Below are the Poisson's ratio, density, longitudinal speed of sound and Debye temperature of 11 crystals that contain molybdenum. They were calculated, not measured. The method was MACE-MPA-0, and the program was MACE 0.3.16. Limitation: the calculations say nothing about whether the crystals can be made. Some exist only on paper.

```
crystal	structure	Poisson's ratio	density (g/cm³)	longitudinal speed of sound (km/s)	elastic Debye temperature (K)
ZrHfMoSi6	P2	0.273	6.4	7.02	523.73
CrMoC2	P-3m1	0.291	7.5	9.37	798.72
TiCr3Mo4N8	P3m1	0.298	7.7	8.68	733.18
Al2Fe3Mo3	R-3m	0.384	7.9	5.58	342.20
Nb4MoC2N3	P-6m2	0.338	8.1	8.44	628.93
AlNiWMo	F-43m	0.408	10.8	4.84	266.92
CrWMoN3	P3m1	0.309	10.8	7.47	616.62
Ni6WMo	P-6m2	0.315	11.0	5.47	413.86
Ni4WMo3	P-6m2	0.425	11.0	5.48	282.22
YTaWMo3	R3m	0.360	11.2	4.78	284.15
FePt2Mo	P4/mmm	0.292	15.3	5.21	382.41
```

In most pairs of crystals, the one with the higher longitudinal speed of sound has the lower density. TiCr3Mo4N8 does not fit this pattern when set beside ZrHfMoSi6. Its longitudinal speed of sound is higher, 8.68 km/s against 7.02 km/s. Its density is higher, 7.7 g/cm³ against 6.4 g/cm³. The density ranges from 6.4 g/cm³ for ZrHfMoSi6 to 15.3 g/cm³ for FePt2Mo.